**Comparing Young's modulus, bulk modulus, elastic constant C44 and minimum optical phonon frequency in crystals that contain barium**

The table below lists the Young's modulus, bulk modulus, elastic constant C44 and minimum optical phonon frequency of 10 crystals that contain barium. All values were calculated with PBE in the unnamed code.

| crystal | Young's modulus (GPa) | bulk modulus (GPa) | C44 (GPa) | min. optical phonon at Γ (cm⁻¹) |
|---|---|---|---|---|
| Ba6GaN5 (P6_3/mcm) | 35.8 | 51 | 5.35 | 24.5 |
| BaCaSi4 (P-3m1) | 86.0 | 55 | 42.15 | 93.8 |
| BaSnTeO2 (P4/mmm) | 78.5 | 60 | 12.63 | −125.9 |
| BaSnSeO2 (P4/mmm) | 115.3 | 76 | 27.57 | −120.8 |
| BaSnSO2 (P4/mmm) | 139.7 | 87 | 39.37 | −114.0 |
| BaSrPb2O6 (P4/mmm) | 136.4 | 101 | 38.29 | −102.1 |
| Ba2TiPbO6 (P4/mmm) | 192.9 | 122 | 75.53 | −318.5 |
| Ba3ZrSn2O9 (P-3m1) | 219.0 | 140 | 89.07 | 89.3 |
| Ba2SrHf3O9 (P4/mmm) | 241.8 | 156 | 84.45 | 11.4 |
| BaNb2PbO6 (P4/mmm) | 169.1 | 173 | 49.43 | −32.9 |

As a rule, crystals with a higher Young's modulus also have a higher elastic constant C44, though the rule does not hold in every case. One exception is given by BaSrPb2O6 and BaCaSi4, with values of Young's modulus of 136.4 GPa and 86.0 GPa and values of elastic constant C44 of 38.29 GPa and 42.15 GPa. Here the crystal with the higher Young's modulus, BaSrPb2O6, has the lower elastic constant C44. Consider the series BaSnSO2 39.37 GPa, BaSnSeO2 27.57 GPa, BaSnTeO2 12.63 GPa. Only one element changes here, each time to the next one down the same group, and the elastic constant C44 goes down at each step. A negative value in this phonon table should not be read as a real frequency below zero. It marks an imaginary frequency, which shows that the structure is not stable in this form. It is worth keeping in mind that these calculations do not show whether every crystal here can be made. Some are known only on paper.